### Elastic constant C44 and elastic constant C12 across crystals of four elements

The table collects SevenNet-l3i5 results from SevenNet 0.13.0 for the elastic constant C44 and elastic constant C12 of 14 crystals of four elements.

| crystal | C44 (GPa) | C12 (GPa) |
|---|---|---|
| TaNbCrC3 (I4mm) | 100.6 | 313.9 |
| TaNbVC3 (I4mm) | 111.0 | 311.1 |
| HfTi3VN5 (R3m) | 133.6 | 193.6 |
| Sr2NbAlO6 (Fm-3m) | 105.6 | 116.9 |
| Ba2SrNb3O9 (P-3m1) | 91.1 | 112.9 |
| Al8NiCuW2 (P4/mmm) | 58.9 | 108.5 |
| Mg2GaInO5 (P6_3/mmc) | 50.0 | 108.2 |
| TiMnPb2O6 (P4/mmm) | 82.0 | 107.7 |
| BeCd5Se3S3 (P3m1) | 11.3 | 96.2 |
| Ba2TiMnO6 (P4/mmm) | 100.9 | 91.6 |
| MgZn3Cd2O6 (R3) | 27.6 | 90.8 |
| Li4CuAgSb2 (R3m) | 10.8 | 40.2 |
| BaMnCoAs2 (I-4m2) | 27.6 | 23.5 |
| Cs2AgPBr6 (P4/mmm) | 8.3 | 16.7 |

The data show a broad trend in which the elastic constant C12 is higher where the elastic constant C44 is higher. The tendency does not hold for Ba2TiMnO6 and Al8NiCuW2. With an elastic constant C44 of 100.9 GPa, Ba2TiMnO6 exceeds Al8NiCuW2 (58.9 GPa) in this respect, but its elastic constant C12 of 91.6 GPa is lower than that of Al8NiCuW2, which is 108.5 GPa. Although the elastic constant C44 of TaNbCrC3 (100.6 GPa) is close to that of Ba2TiMnO6 (100.9 GPa), the two differ clearly in elastic constant C12, with 313.9 GPa and 91.6 GPa. TaNbCrC3 has the highest elastic constant C12 in the table (313.9 GPa), and Cs2AgPBr6 has the lowest elastic constant C12 (16.7 GPa). Separating the 4 crystals that contain niobium from the rest gives mean values of elastic constant C12 of 213.7 GPa and 87.7 GPa, respectively.